# Calculated distance to the site's neighbours and change in volume per atom of antimony-doped crystals that contain tellurium

This table collects calculated distance to the site's neighbours and change in volume per atom for 14 antimony-doped crystals that contain tellurium, obtained with PBEsol in the unnamed code.

\begin{tabular}{lrrrr}
\hline
crystal & crystal structure & defect & mean distance to neighbours (Å) & change in volume (\%) \\
\hline
Ga2CuAgTe2Se2 & C2 & Sb-doped, cell of 40 atoms & 2.5833 & -0.1 \\
Ga2Te3 & I4\_1md & Sb-doped, cell of 30 atoms & 2.6107 & -0.9 \\
Mn3Cd2Te5 & R3m & Sb-doped, cell of 30 atoms & 2.6794 & -1.0 \\
MnCd3Te4 & Pmm2 & Sb-doped, cell of 32 atoms & 2.7223 & -0.5 \\
AgInTe2 & I-42d & Sb-doped, cell of 32 atoms & 2.7287 & -0.4 \\
In3AgP2Te2 & P-4m2 & Sb-doped, cell of 32 atoms & 2.8253 & 1.2 \\
CdAg2GeTe4 & I-42m & Sb-doped, cell of 32 atoms & 2.8484 & 1.8 \\
Pb6Te2Se3S & P3m1 & Sb-doped, cell of 36 atoms & 2.9183 & -0.5 \\
In2CdTe4 & I-4 & Sb-doped, cell of 35 atoms & 2.9781 & 0.5 \\
AgAuTe4 & P2/c & Sb-doped, cell of 24 atoms & 2.9912 & -2.9 \\
ZnCd3HgTe5 & Cm & Sb-doped, cell of 30 atoms & 3.0030 & 2.0 \\
CdPb4Te5 & I4/m & Sb-doped, cell of 40 atoms & 3.0679 & -0.4 \\
Pb4TeSe3 & Cmmm & Sb-doped, cell of 32 atoms & 3.0906 & -0.8 \\
In4Te3 & R-3m & Sb-doped, cell of 28 atoms & 3.0966 & 0.8 \\
\hline
\end{tabular}

Sb-doped ZnCd3HgTe5 has the largest change in volume per atom in the set, 2.0 %, while Sb-doped AgAuTe4 has the smallest change in volume per atom, -2.9 %. In this set, the distance to the site's neighbours does not follow the change in volume per atom in any clear way.